# Effective electron mass, mean nearest-neighbour distance and maximum zone-centre phonon frequency without LO shift for a set of crystals of space group I4/mmm

For 8 crystals of space group I4/mmm, the effective electron mass, mean nearest-neighbour distance and maximum zone-centre phonon frequency without LO shift were calculated with PBEsol using the unnamed code, and the results are collected in the table below.

```
crystal      electron mass (mₑ)  mean nearest-neighbour distance (Å)  max. phonon at Γ, no LO shift (cm⁻¹)
Ba3Sc2O6                    1.1                                2.195                                629.72
K2Na3F5                     0.6                                2.324                                357.92
Ba2Ca3As2O2                 0.6                                2.679                                378.26
Th2TeN2                     0.5                                2.572                                539.63
K2La2Si3O10                 0.5                                1.935                               1023.01
Hf2Pb3O7                    0.4                                2.180                                709.37
Na5BrCl4                    0.4                                2.791                                226.23
YSc2GaN4                    0.3                                2.173                                519.70
```

- The highest maximum zone-centre phonon frequency without LO shift in the table belongs to K2La2Si3O10, at 1023.01 cm⁻¹, while the lowest is that of Na5BrCl4, at 226.23 cm⁻¹.
- As a general tendency, rather than a rule, the crystals with a higher maximum zone-centre phonon frequency without LO shift are those with a smaller mean nearest-neighbour distance.
- Compared with YSc2GaN4, Ba3Sc2O6 has the higher maximum zone-centre phonon frequency without LO shift (629.72 cm⁻¹ against 519.70 cm⁻¹) and nevertheless the larger mean nearest-neighbour distance (2.195 Å against 2.173 Å), contrary to the tendency.